Table of formation energy and mean nearest-neighbour distance for crystals that contain tantalum

This table gives the formation energy and mean nearest-neighbour distance of 10 crystals that contain tantalum as calculated with PBE+D3(BJ) in VASP 6.6.1. Unlike the other columns, the mean atomic mass needs no calculation. It is fixed by the chemical formula.

| crystal | formation energy (eV/atom) | mean atomic mass (u) | mean nearest-neighbour distance (Å) |
|---|---|---|---|
| TaNbW2TeSe7 (Cm) | −0.620 | 110.2 | 2.5653 |
| TaWTe2S2 (P3m1) | −0.574 | 114.0 | 2.5485 |
| TaWMo2Se8 (P-6m2) | −0.669 | 99.0 | 2.5466 |
| Ta2Se3S (R3m) | −0.897 | 105.1 | 2.5328 |
| Ta2W2Se7S (Pm) | −0.712 | 109.5 | 2.5305 |
| Ta4WS8 (P-3m1) | −1.013 | 89.5 | 2.4611 |
| TaNb3S8 (R3m) | −1.167 | 59.7 | 2.4574 |
| Ta2Se5 (Pmmn) | −0.330 | 108.1 | 2.3906 |
| TaBrN (P-3m1) | −0.548 | 91.6 | 2.3325 |
| HfTaSi2O8 (C2/m) | −2.801 | 45.3 | 1.7809 |

As a rule, where the mean nearest-neighbour distance is larger, the mean atomic mass is higher too. The tendency does not hold for TaWMo2Se8 compared with Ta2W2Se7S. With 2.5466 Å its mean nearest-neighbour distance is larger than the 2.5305 Å of Ta2W2Se7S, while its mean atomic mass of 99.0 u is lower than 109.5 u.

Although Ta4WS8 (2.4611 Å) and TaNb3S8 (2.4574 Å) hardly differ in mean nearest-neighbour distance, the mean atomic mass is 89.5 u for the first and 59.7 u for the second. In the mean nearest-neighbour distance column, the top value is found for TaNbW2TeSe7 and the bottom value for HfTaSi2O8, 2.5653 Å and 1.7809 Å respectively.

The calculations describe each crystal as given, but they do not tell whether all of them can be made. Some of them exist only on paper.